This brief covers 13 crystals of three elements. For each, it gives shear modulus and elastic constant C44. The values come from PET-MAD-S 1.6 calculations run in UPET.

| crystal | structure | shear modulus (GPa) | C44 (GPa) |
|---|---|---|---|
| Ag2BrF | R-3m | 11 | 11.15 |
| TlHgCl3 | cubic perovskite | 12 | 8.99 |
| Al2InSb3 | P3m1 | 24 | 20.48 |
| SrHgN | P4_2/mmc | 27 | 17.07 |
| Hf4SeS7 | R3m | 30 | 28.02 |
| Ge4SeS7 | R3m | 32 | 27.49 |
| Cu2PtO4 | I4_1/a | 46 | 28.35 |
| W2MoN3 | R3 | 68 | 46.53 |
| AlB4As5 | R3m | 88 | 77.83 |
| Ga3InN4 | P-43m | 92 | 133.10 |
| Ti4SiC3 | P6_3/mmc | 135 | 157.95 |
| Hf2Mo3C5 | R-3m | 147 | 190.87 |
| ZrTiC2 | I4_1/amd | 163 | 147.75 |

The highest shear modulus belongs to ZrTiC2, at 163 GPa. The lowest belongs to Ag2BrF, at 11 GPa. The trend is positive. A higher elastic constant C44 usually comes with a higher shear modulus. The trend fails for Ag2BrF and TlHgCl3. By elastic constant C44, Ag2BrF is ahead: 11.15 GPa against 8.99 GPa. By shear modulus, the result is lower for Ag2BrF: 11 GPa against 12 GPa. Split the table by whether the crystals contain carbon. The 3 that do average 148 GPa in shear modulus. The rest average 43 GPa.